For 16 crystals of space group I-42m, the density and mean nearest-neighbour distance below were calculated with MACE-MPA-0 in MACE. Only the mean atomic mass is taken from the formula. The calculations do not supply it.

| crystal | density (g/cm³) | mean nearest-neighbour distance (Å) | mean atomic mass (u) |
|---|---|---|---|
| VAu3O4 | 9.1 | 1.9931 | 88.2 |
| BeCdSn2As4 | 5.3 | 2.4214 | 82.3 |
| MnAg2SnS4 | 4.5 | 2.4571 | 64.7 |
| SrCaPb2O6 | 7.1 | 2.2494 | 63.8 |
| Ba6AlGaO10 | 5.6 | 2.2355 | 60.0 |
| Na4ZnCdFe2As4 | 4.6 | 2.7191 | 56.8 |
| KZr2BiO6 | 6.1 | 2.2219 | 52.7 |
| AlGaCu2S4 | 3.8 | 2.3032 | 44.0 |
| Na3BiO4 | 4.0 | 2.1566 | 42.7 |
| LaYTi2O6 | 5.8 | 2.0940 | 42.0 |
| Rb3NbO8 | 3.7 | 1.8907 | 39.8 |
| Zr2TiSnO8 | 5.8 | 2.0069 | 39.8 |
| LaYAl2O6 | 5.8 | 2.0156 | 37.8 |
| K3NbO8 | 2.9 | 1.8535 | 28.2 |
| Na3NbO8 | 3.0 | 1.7725 | 24.2 |
| Li2MnSiO4 | 3.1 | 1.7955 | 20.1 |

Of these, Na4ZnCdFe2As4 has the largest mean nearest-neighbour distance (2.7191 Å) and Na3NbO8 the smallest mean nearest-neighbour distance (1.7725 Å). Crystals with a larger mean nearest-neighbour distance mostly have a higher mean atomic mass. AlGaCu2S4 and VAu3O4 go against it. Although the mean nearest-neighbour distance of AlGaCu2S4 (2.3032 Å) is larger than that of VAu3O4 (1.9931 Å), its mean atomic mass (44.0 u) is lower than the 88.2 u of VAu3O4. The mean nearest-neighbour distance grows at every step along Na3NbO8 1.7725 Å, K3NbO8 1.8535 Å, Rb3NbO8 1.8907 Å, where one element moves down its group.